# Computed band gaps of crystals that contain silicon

We calculated the band gaps of 15 crystals that contain silicon with HSEsol in the unnamed plane-wave code. The table reports the results. The crystal structures had been relaxed beforehand with a different method, PBEsol. Unlike the other columns, the mean atomic mass requires no calculation beyond the formula. Calculations of this kind do not show whether all of these crystals can be made. Some of them exist only on paper.

| crystal | structure | band gap (eV) | mean atomic mass (u) |
|---|---|---|---|
| TiPtSi | Pnma | 0.00 | 90.34 |
| CdSiAs2 | I-42d | 1.41 | 72.58 |
| Si3Ge5Sn2 | R3m | 0.20 | 68.48 |
| Si5Ge7 | C2 | 1.01 | 54.07 |
| SiGe | wurtzite | 0.90 | 50.36 |
| HfSiO4 | C2/m | 6.52 | 45.10 |
| Si3Ge | R3m | 1.00 | 39.22 |
| TiSiSn2O8 | P3m1 | 4.82 | 36.78 |
| LaYSi2O7 | C2 | 6.38 | 36.00 |
| SiGe2SnO8 | P1 | 4.83 | 35.00 |
| Ge2SiN4 | I-42d | 4.07 | 32.77 |
| TiSi3Sn2O12 | P2 | 5.14 | 31.20 |
| YScSi2O7 | C2 | 6.69 | 27.46 |
| SiC | wurtzite | 3.09 | 20.05 |
| Si3N4 | P31c | 6.00 | 20.04 |

Among these crystals, YScSi2O7 reaches the largest band gap. The crystal with the smallest band gap is TiPtSi. As a rule, a higher mean atomic mass goes with a smaller band gap, though the rule need not hold for every pair. Compare HfSiO4 with SiC. The mean atomic mass is 45.10 u for HfSiO4 and 20.05 u for SiC. The band gap, however, is 6.52 eV for HfSiO4 and 3.09 eV for SiC, so it is larger for HfSiO4. The mean atomic mass hardly separates SiC (20.05 u) from Si3N4 (20.04 u). The band gap does, with 3.09 eV against 6.00 eV. For the 6 crystals that contain oxygen, the mean band gap is 5.73 eV. It is 1.96 eV for all other crystals.